### Data: lattice parameter c, volume per atom and band gap of crystals of space group Cm that contain nitrogen

Below are lattice parameter c, volume per atom and band gap for 11 crystals of space group Cm that contain nitrogen. The values were computed with HSE06, using the unnamed plane-wave code.

```
crystal      c (Å)  volume per atom (Å³)  band gap (eV)
Al5Ga3As4N4  7.499                  16.7            0.0
Ga3BSb3N     7.043                  21.7            0.0
Ag3Te2C3SN3  6.545                  27.9            3.0
Ag3TeC3S2N3  6.417                  25.7            3.2
Ga3BP3N      6.182                  15.8            0.3
CuAg2C3S3N3  6.115                  21.5            3.3
Cu2AgC3S3N3  5.997                  19.6            3.3
Ga2AsN       5.841                  16.2            1.3
TaW2CN2      5.776                  10.3            0.0
NbW2CN2      5.775                  10.3            0.0
TiW2CN2      5.690                   9.9            0.0
```

The lattice parameter c of Al5Ga3As4N4, 7.499 Å, is the largest in the table. That of TiW2CN2, 5.690 Å, is the smallest. As a tendency, lattice parameter c is larger in crystals whose volume per atom is larger.

Against the tendency: volume per atom 25.7 Å³ for Ag3TeC3S2N3 and 16.7 Å³ for Al5Ga3As4N4, lattice parameter c 6.417 Å and 7.499 Å. The lattice parameter c of Ag3TeC3S2N3 is thus smaller despite its larger volume per atom. Of the crystals listed, 3 contain tungsten. Their mean lattice parameter c is 5.747 Å, against 6.455 Å for the others.